## Density, band gap and lattice parameter a across crystals of space group R-3c

The table lists density, band gap and lattice parameter a for 8 crystals of space group R-3c. All values were calculated with vdW-DF-C09 in SIESTA 5.4.2.

```
crystal	density (g/cm³)	band gap (eV)	a (Å)
AlH3	1.5	2.3	4.3758
CaCO3	2.7	5.0	4.9968
AlBO3	3.6	5.8	4.4980
Al2O3	3.9	5.9	4.8111
LiNbO3	4.6	2.4	5.2138
InF3	5.1	3.8	5.1360
NbCuO3	6.2	0.3	5.1900
TaCuO3	8.8	0.8	5.2097
```

No crystal in the table exceeds LiNbO3 in lattice parameter a, at 5.2138 Å. None falls below AlH3, at 4.3758 Å. Crystals with a larger lattice parameter a tend to have a higher density. Compare LiNbO3 with NbCuO3. The lattice parameter a is 5.2138 Å for LiNbO3 and 5.1900 Å for NbCuO3. The density is 4.6 g/cm³ and 6.2 g/cm³. So LiNbO3 has the larger lattice parameter a and yet the lower density. Of the crystals, 3 contain aluminium. Their mean lattice parameter a is 4.5616 Å, against 5.1493 Å for the others. The lattice parameter a of LiNbO3 is 5.2138 Å, that of TaCuO3 is 5.2097 Å, nearly the same. The density is 4.6 g/cm³ for LiNbO3 but 8.8 g/cm³ for TaCuO3.